Comparing point defects in crystals that contain silicon by maximum shift of a host atom, maximum gap near the Fermi level, outward shift of the neighbours and defect formation energy

What follows is a set of 11 point defects in crystals that contain silicon, with the maximum shift of a host atom, maximum gap near the Fermi level, outward shift of the neighbours and defect formation energy of each worked out by calculation with PBE in GPAW 26.7.0.

| crystal | crystal structure | defect | max. shift of a host atom (Å) | max. gap near the Fermi level (eV) | mean outward shift of neighbours (Å) | defect formation energy (eV) |
|---|---|---|---|---|---|---|
| SiS2 | I-42d | S vacancy, cell of 29 atoms | 0.58 | 2.8 | −0.3 | 1.173 |
| SiC | P6_3mc | C-on-Si antisite (site 1 of 2), cell of 32 atoms | 0.21 | 2.0 | −0.2 | 3.276 |
| Al4SiGeS10 | Pmn2_1 | S vacancy (site 4 of 8), cell of 31 atoms | 0.84 | 1.9 | −0.1 | 0.680 |
| SiGeSnN4 | Pm | Sn-on-Ge antisite (site 1 of 2), cell of 28 atoms | 0.23 | 1.4 | 0.1 | 1.151 |
| GeSiC2 | R3m | Ge-on-C antisite (next to 1 Ge and 3 Si), cell of 28 atoms | 0.28 | 1.3 | 0.3 | 3.091 |
| Si4GeC5 | Cm | Ge-on-C antisite (site 5 of 5), cell of 30 atoms | 0.28 | 0.9 | 0.3 | 4.052 |
| Si5SnC6 | P3m1 | Si-on-C antisite (site 5 of 6), cell of 36 atoms | 0.30 | 0.8 | 0.2 | 2.289 |
| Si5Ge3 | R3m | Si-on-Ge antisite (site 3 of 3), cell of 32 atoms | 0.04 | 0.6 | 0.0 | 0.029 |
| SiGe | Pmc2_1 | Ge-on-Si antisite (next to 3 Ge and 1 Si), cell of 24 atoms | 0.05 | 0.6 | 0.0 | 0.037 |
| Si5Ge | P3m1 | Ge-on-Si antisite (site 4 of 10), cell of 48 atoms | 0.05 | 0.5 | 0.0 | 0.064 |
| Si13Ge3 | R3m | Si-on-Ge antisite (site 3 of 3), cell of 32 atoms | 0.04 | 0.5 | 0.0 | 0.043 |

Among the 8 crystals that contain germanium, the mean maximum gap near the Fermi level comes to 1.0 eV, whereas the other crystals average 1.9 eV. The maximum gap near the Fermi level and the maximum shift of a host atom move together for most of these crystals, a larger maximum gap near the Fermi level generally coming with a larger maximum shift of a host atom. One pair that breaks the pattern is the C-on-Si antisite in SiC and the Si-on-C antisite in Si5SnC6. Although the C-on-Si antisite in SiC has a larger maximum gap near the Fermi level (2.0 eV, compared with 0.8 eV for the Si-on-C antisite in Si5SnC6), its maximum shift of a host atom is smaller (0.21 Å, compared with 0.30 Å). Energies are quoted for neutral defects, with the pure elements serving as the source and sink of atoms.